Computed change in volume per atom and distance to the site's neighbours of point defects in crystals that contain nickel

For 7 point defects in crystals that contain nickel I calculated the change in volume per atom and distance to the site's neighbours with PET-OMat-S, running the calculations in UPET. The results are in the table that follows.

| crystal | crystal structure | defect | change in volume (%) | mean distance to neighbours (Å) |
|---|---|---|---|---|
| Ni | fcc | Cu-doped, cell of 27 atoms | 0.309 | 2.490 |
| FeNi | P4/mmm | 25% Pt, +0.75% biaxial strain in the (001) plane | 4.228 | 2.547 |
| Fe2Co3Ni3 | P-4m2 | 16.7% Li | 0.424 | 2.510 |
| Co2NiS4 | spinel | 6.25% P | -0.091 | 2.229 |
| NiCu | P-6m2 | 20% Fe | 0.887 | 2.540 |
| NiSi2 | fluorite | Fe-doped, cell of 24 atoms | -1.339 | 2.300 |
| CoNiSi4 | P4/mmm | In-doped, −1% biaxial strain in the (001) plane, cell of 24 atoms | 3.028 | 2.466 |

I find the largest change in volume per atom for FeNi with 25% Pt, 4.228 %, and the smallest for Fe-doped NiSi2, -1.339 %. As a tendency, the change in volume per atom and the distance to the site's neighbours rise together in this table. The tendency does not hold for In-doped CoNiSi4 and Fe2Co3Ni3 with 16.7% Li. The change in volume per atom of In-doped CoNiSi4 is 3.028 % and that of Fe2Co3Ni3 with 16.7% Li is 0.424 %, but the distance to the site's neighbours of In-doped CoNiSi4, 2.466 Å, is smaller than the 2.510 Å of Fe2Co3Ni3 with 16.7% Li.